**Crystals that contain phosphorus, density, shear modulus and Poisson's ratio from calculation**

The table lists the calculated density, shear modulus and Poisson's ratio of 15 crystals that contain phosphorus, obtained with PBEsol in VASP.

```
crystal,structure,density (g/cm³),shear modulus (GPa),Poisson's ratio
In4BiSbP2,Pmm2,5.809,21.09,0.314
SrCaCd4P4,C2/m,5.182,37.29,0.250
Ga6Sb3AsP2,Pm,5.180,35.66,0.259
Ga4SbAs2P,Pm,5.151,39.51,0.252
Ga4SbP3,P6_3mc,4.668,45.13,0.246
Al2GaSb2P,P3m1,4.250,33.23,0.268
AlGa2In2P5,R3m,4.116,41.23,0.271
ScPO4,Cmmm,4.057,126.93,0.264
RbPTeH2O3,Cm,3.518,12.86,0.231
K2AgP,Cmcm,3.289,12.78,0.283
Al3As2P,Imm2,3.284,41.45,0.272
Al3AsPN,P3m1,3.165,37.71,0.323
Mg6P3Br2Cl,R32,2.543,15.11,0.357
NaP3,R-3m,1.581,1.69,0.440
Li8PH2N,I-4,1.207,7.99,0.398
```

Density and Poisson's ratio tend to move in opposite directions, a higher density mostly going with a lower Poisson's ratio. Although the density of In4BiSbP2 is higher than that of RbPTeH2O3 (5.809 g/cm³ against 3.518 g/cm³), its Poisson's ratio is higher (0.314 against 0.231). Among these crystals the Poisson's ratio is highest for NaP3 (0.440) and lowest for RbPTeH2O3 (0.231).

Calculations of this kind do not show whether all of these crystals can be made, and some exist only on paper.